This entry records calculated elastic constant C33, Poisson's ratio and longitudinal speed of sound for 17 crystals of space group I-4m2. All values were obtained with PBEsol as implemented in Quantum ESPRESSO 7.5.

```
crystal     C33 (GPa)  Poisson's ratio  longitudinal speed of sound (km/s)
Hg3Se2S            63            0.376                               3.040
Cd2HgTe2Se         54            0.358                               3.133
Zn3Hg2Te5          64            0.326                               3.297
Cd3SeS2            70            0.370                               3.963
Zn3Te2Se           75            0.302                               3.967
Ga2InSbAs2         89            0.267                               4.279
Ga3SbAs2           95            0.248                               4.521
AlIn2SbP2          83            0.301                               4.658
AlGa2Sb2P          95            0.260                               4.737
AlIn4P5            99            0.291                               5.156
Ga3SbP2           112            0.250                               5.170
AlB2As3           213            0.218                               6.757
Al3AsP2           121            0.273                               7.025
Ga2BP3            191            0.234                               7.031
ScGa2N3           232            0.335                               7.060
Al2GaP2N          127            0.272                               7.425
AlB2SbP2          215            0.213                               7.427
```

In most cases, a crystal with a higher Poisson's ratio has a lower elastic constant C33. ScGa2N3 and Ga3SbAs2 run against this tendency. ScGa2N3 has the higher Poisson's ratio of the two (0.335 against 0.248), yet its elastic constant C33 is higher (232 GPa against 95 GPa). Averaged over the 4 crystals that contain selenium, the Poisson's ratio is 0.351. For the others the average is 0.268.